Density of states near the Fermi level and maximum atomic spin moment of elemental crystals

We calculate the density of states near the Fermi level and maximum atomic spin moment of 9 elemental crystals with PBEsol, using Elk, and collect the results below. The structures are relaxed with PBE first and then used as they are.

| crystal | structure | DOS within 0.2 eV of the Fermi level (states/eV per atom) | max. spin moment of an atom (μB) |
|---|---|---|---|
| Ir | bcc | 1.893 | 0.46 |
| Ni | bcc | 1.790 | 0.60 |
| Mn | bcc | 2.068 | 0.75 |
| Co | hcp | 0.890 | 1.68 |
| Co | fcc | 1.187 | 1.68 |
| Co | bcc | 1.526 | 1.79 |
| Fe | bcc | 0.967 | 2.20 |
| Nd | bcc | 8.204 | 3.50 |
| Sm | hcp | 8.132 | 5.83 |

We see no clear trend linking the maximum atomic spin moment to the density of states near the Fermi level in these data. The mean density of states near the Fermi level is 1.201 states/eV per atom over the 3 crystals that contain cobalt and 3.842 states/eV per atom over the others. At 8.204 states/eV per atom, the density of states near the Fermi level of Nd is the highest in the set. Co (hcp) has the lowest, 0.890 states/eV per atom.